For this exercise I calculated the volume per atom and maximum zone-centre phonon frequency without LO shift of 6 crystals that contain germanium with PBE, running VASP 6.6.1, and collected the results in the table below. The formula alone fixes the mean atomic mass, so this column does not depend on the calculations.

```
crystal     structure  mean atomic mass (u)  volume per atom (Å³)  max. phonon at Γ, no LO shift (cm⁻¹)
TiGeO4         I4_1md                 30.75                10.250                                780.79
GeSnTe2            Cm                111.63                30.751                                146.37
PdSiGe         P4/nmm                 69.05                16.765                                389.38
PtGeAs   half-Heusler                114.21                19.112                                153.43
Ni2RuGe       Heusler                 72.77                12.521                                185.62
GeSiO3           Amm2                 29.74                12.180                                890.51
```

Crystals with a higher mean atomic mass mostly have a lower maximum zone-centre phonon frequency without LO shift. Compare PtGeAs with GeSnTe2: with mean atomic mass values of 114.21 u and 111.63 u, the mean atomic mass of PtGeAs is higher. Its maximum zone-centre phonon frequency without LO shift, however, is higher, at 153.43 cm⁻¹ against 146.37 cm⁻¹. No crystal in the table has a maximum zone-centre phonon frequency without LO shift above that of GeSiO3 (890.51 cm⁻¹) or below that of GeSnTe2 (146.37 cm⁻¹).